### Substitution energy and density of states near the Fermi level across titanium-doped crystals

This data set contains 14 titanium-doped crystals. For each, VASP with PBEsol provides the calculated substitution energy and density of states near the Fermi level.

```json
[
  {"crystal": "TaNbCr4", "crystal structure": "F-43m", "defect": "Ti-doped, cell of 24 atoms", "substitution energy (eV)": -0.142, "DOS within 0.4 eV of the Fermi level (states/eV per atom)": 0.912},
  {"crystal": "ScTe", "crystal structure": "NiAs type", "defect": "Ti-doped, +1% biaxial strain in the (0001) plane, cell of 36 atoms", "substitution energy (eV)": 1.290, "DOS within 0.4 eV of the Fermi level (states/eV per atom)": 0.762},
  {"crystal": "ZrMo2", "crystal structure": "I4_1/amd", "defect": "Ti-doped, −0.8% biaxial strain in the (001) plane, cell of 24 atoms", "substitution energy (eV)": 0.468, "DOS within 0.4 eV of the Fermi level (states/eV per atom)": 0.634},
  {"crystal": "AgMo", "crystal structure": "P2_1/m", "defect": "Ti-doped, cell of 32 atoms", "substitution energy (eV)": -0.759, "DOS within 0.4 eV of the Fermi level (states/eV per atom)": 0.585},
  {"crystal": "Hf5GaSn3", "crystal structure": "P6_3/mcm", "defect": "Ti-doped, cell of 36 atoms", "substitution energy (eV)": 0.045, "DOS within 0.4 eV of the Fermi level (states/eV per atom)": 0.565},
  {"crystal": "ScAl", "crystal structure": "CsCl type", "defect": "Ti-doped, cell of 32 atoms", "substitution energy (eV)": 0.611, "DOS within 0.4 eV of the Fermi level (states/eV per atom)": 0.546},
  {"crystal": "WMo3N4", "crystal structure": "P-3m1", "defect": "Ti-doped, cell of 32 atoms", "substitution energy (eV)": -3.202, "DOS within 0.4 eV of the Fermi level (states/eV per atom)": 0.398},
  {"crystal": "ZrTaN2", "crystal structure": "P-6m2", "defect": "Ti-doped, cell of 36 atoms", "substitution energy (eV)": 0.104, "DOS within 0.4 eV of the Fermi level (states/eV per atom)": 0.366},
  {"crystal": "Hf2Ta3NbN6", "crystal structure": "P-6m2", "defect": "Ti-doped, cell of 48 atoms", "substitution energy (eV)": -0.961, "DOS within 0.4 eV of the Fermi level (states/eV per atom)": 0.274},
  {"crystal": "YSb", "crystal structure": "rock salt", "defect": "Ti-doped, cell of 32 atoms", "substitution energy (eV)": 2.169, "DOS within 0.4 eV of the Fermi level (states/eV per atom)": 0.247},
  {"crystal": "TaAl3", "crystal structure": "I4/mmm", "defect": "Ti-doped, cell of 36 atoms", "substitution energy (eV)": -0.433, "DOS within 0.4 eV of the Fermi level (states/eV per atom)": 0.212},
  {"crystal": "Hf4WC5", "crystal structure": "R-3m", "defect": "Ti-doped, cell of 30 atoms", "substitution energy (eV)": 0.405, "DOS within 0.4 eV of the Fermi level (states/eV per atom)": 0.203},
  {"crystal": "Zr3HfC4", "crystal structure": "Cmmm", "defect": "Ti-doped, −2.4% biaxial strain in the (110) plane, cell of 32 atoms", "substitution energy (eV)": 0.547, "DOS within 0.4 eV of the Fermi level (states/eV per atom)": 0.152},
  {"crystal": "Nb2W2CN3", "crystal structure": "Pm", "defect": "Ti-doped, cell of 24 atoms", "substitution energy (eV)": -2.627, "DOS within 0.4 eV of the Fermi level (states/eV per atom)": 0.113}
]
```

Across these crystals, the density of states near the Fermi level and the substitution energy do not relate in any obvious pattern. Each defect energy describes a neutral defect whose atoms come from or go to the pure elements.